For 6 crystals of space group P6/mmm, the density and mean nearest-neighbour distance were calculated with LDA, using SIESTA 5.4.2. The results are collected in the following table. The mean atomic mass was not a result of the calculations. It followed directly from the formula.

| crystal | mean atomic mass (u) | density (g/cm³) | mean nearest-neighbour distance (Å) |
|---|---|---|---|
| NaAu5 | 167.97 | 14.16 | 2.8198 |
| WSe3 | 105.19 | 5.50 | 2.4508 |
| WS3 | 70.00 | 4.33 | 2.3114 |
| ZrCo6Ge6 | 67.74 | 8.95 | 2.4195 |
| HfB2 | 66.70 | 11.61 | 2.0224 |
| WO3 | 57.96 | 6.50 | 1.8944 |

In most cases, a crystal with a larger mean nearest-neighbour distance than another also had a higher mean atomic mass. This did not hold for ZrCo6Ge6 and WS3. The mean nearest-neighbour distance of ZrCo6Ge6 was larger (2.4195 Å against 2.3114 Å), while its mean atomic mass was lower (67.74 u against 70.00 u). The values of the mean nearest-neighbour distance spanned the range between WO3, with 1.8944 Å, and NaAu5, with 2.8198 Å. The series WO3 1.8944 Å, WS3 2.3114 Å, WSe3 2.4508 Å showed a steady rise of the mean nearest-neighbour distance as one element was replaced by the next one down its group.